## Crystals of two elements: minimum direct gaps

For 15 crystals of two elements, the minimum direct gaps were calculated with mBJ in VASP. The values are given below. Prior to these calculations, all structures had been relaxed with HSE06. Mean atomic masses are taken from the formulas, not from the calculations.

| crystal | structure | minimum direct gap (eV) | mean atomic mass (u) |
|---|---|---|---|
| GeSe2 | P4_12_12 | 2.232 | 76.9 |
| CdS | P3m1 | 2.606 | 72.2 |
| CdS | zinc blende | 2.596 | 72.2 |
| CdP2 | Pna2_1 | 2.354 | 58.1 |
| WO3 | ReO3 type | 3.008 | 58.0 |
| In2O3 | R-3c | 3.198 | 55.5 |
| MgSe | zinc blende | 4.024 | 51.6 |
| ZrO2 | Pca2_1 | 4.976 | 41.1 |
| ZrO2 | P2_1/c | 4.749 | 41.1 |
| ZrO2 | fluorite | 4.966 | 41.1 |
| ZrO2 | Pbcn | 5.264 | 41.1 |
| ZnO | rock salt | 4.377 | 40.7 |
| MgS | P3m1 | 5.060 | 28.2 |
| CaF2 | fluorite | 10.226 | 26.0 |
| Al4C3 | R-3m | 2.732 | 20.6 |

The minimum direct gap of CaF2, 10.226 eV, is the largest minimum direct gap in the table. At the other end stands GeSe2 with 2.232 eV. Where the mean atomic mass is higher, the minimum direct gap is mostly smaller.

Against the tendency, the minimum direct gap of ZrO2 (Pca2_1) is larger than that of Al4C3 (4.976 eV against 2.732 eV), although ZrO2 (Pca2_1) has the higher mean atomic mass (41.1 u against 20.6 u). The 3 crystals that contain cadmium have a mean minimum direct gap of 2.519 eV, the others one of 4.568 eV.